**Calculated formation energy and band gap of crystals of space group Pc**

For 11 crystals of space group Pc, the table gives the formation energy and band gap as calculated with PBEsol in Quantum ESPRESSO 7.5. The mean atomic mass is not a result of the calculations but follows directly from the formula.

\begin{tabular}{lrrr}
\hline
crystal & mean atomic mass (u) & formation energy (eV/atom) & band gap (eV) \\
\hline
MgZnSi2N4 & 25 & -1.1210 & 3.500 \\
BaHg2Si2S7 & 68 & -0.7288 & 1.841 \\
Zn2SiSnN4 & 42 & -0.4503 & 1.312 \\
NaCuI2O6 & 44 & -0.6744 & 1.153 \\
Fe2GeSeS2 & 55 & -0.5271 & 0.346 \\
GaIn2SbAsP & 88 & -0.1251 & 0.000 \\
TaNbW2Si6Ge2 & 80 & -0.4131 & 0.000 \\
ZrWO4 & 57 & -2.5793 & 0.000 \\
CdSe2C2 & 59 & 0.8619 & 0.000 \\
TiWO4 & 49 & -2.4418 & 0.000 \\
HfWO4 & 71 & -2.6161 & 0.000 \\
\hline
\end{tabular}

Knowing the formation energy of a crystal here says little about its mean atomic mass. The mean formation energy is -2.0779 eV/atom for the 4 crystals that contain oxygen and -0.3576 eV/atom for the others.